Data for crystals of space group P-62c: lattice parameter a, Poisson's ratio, Young's modulus and transverse speed of sound

Values of lattice parameter a, Poisson's ratio, Young's modulus and transverse speed of sound are given for 6 crystals of space group P-62c. They were obtained from PET-OMat-S calculations run in UPET.

```
crystal     a (Å)  Poisson's ratio  Young's modulus (GPa)  transverse speed of sound (km/s)
Ca3Ag3AsP2  7.147            0.252                   94.9                             2.712
Mo3As2P     5.737            0.240                  297.2                             3.808
NbVCrN3     5.019            0.304                  331.7                             4.427
HfTi2Te3    6.434            0.228                  149.4                             2.729
Mo3AsP2     5.677            0.234                  322.1                             4.097
TaV2C3      5.036            0.283                  383.1                             4.124
```

Sorting the table by lattice parameter a yields precisely the reverse of the order by transverse speed of sound. The lattice parameter a ranges from 5.019 Å for NbVCrN3 to 7.147 Å for Ca3Ag3AsP2. Mean lattice parameter a: 6.187 Å for the 3 crystals that contain phosphorus, 5.496 Å for the rest.